## Table of volume per atom and minimum direct gap: crystals that contain chlorine

This table holds calculated volume per atom and minimum direct gap for 14 crystals that contain chlorine. The calculations were done in VASP at the PBE+D3(BJ) level.

| crystal | volume per atom (Å³) | minimum direct gap (eV) |
|---|---|---|
| CuCl (zinc blende) | 19.0 | 0.624 |
| AlCuCl2F2 (P4mm) | 16.9 | 0.895 |
| CsPbBr2Cl (P4/mmm) | 39.8 | 1.534 |
| YInTe2Cl2 (Pc) | 33.3 | 1.633 |
| Al2PCl (Pmn2_1) | 24.3 | 1.793 |
| ZrNCl (Pmmn) | 19.5 | 1.841 |
| LiICl2 (R-3m) | 31.3 | 2.004 |
| GaCl (R-3m) | 24.9 | 2.009 |
| TaSbCl8 (P2) | 28.9 | 2.042 |
| MgHgBr2Cl2 (Cm) | 26.3 | 2.294 |
| Na2CaH2Cl2 (P4/mmm) | 22.5 | 2.638 |
| Zr2Br3Cl5 (P1) | 29.6 | 3.088 |
| CdCl2 (CdI2 type) | 24.9 | 3.603 |
| MgPbBr2Cl2 (Cm) | 28.5 | 3.694 |

We see no clear connection between the volume per atom and the minimum direct gap of these crystals. Compare TaSbCl8 and MgPbBr2Cl2. Their volume per atom is close (28.9 Å³ against 28.5 Å³), their minimum direct gap is not (2.042 eV against 3.694 eV).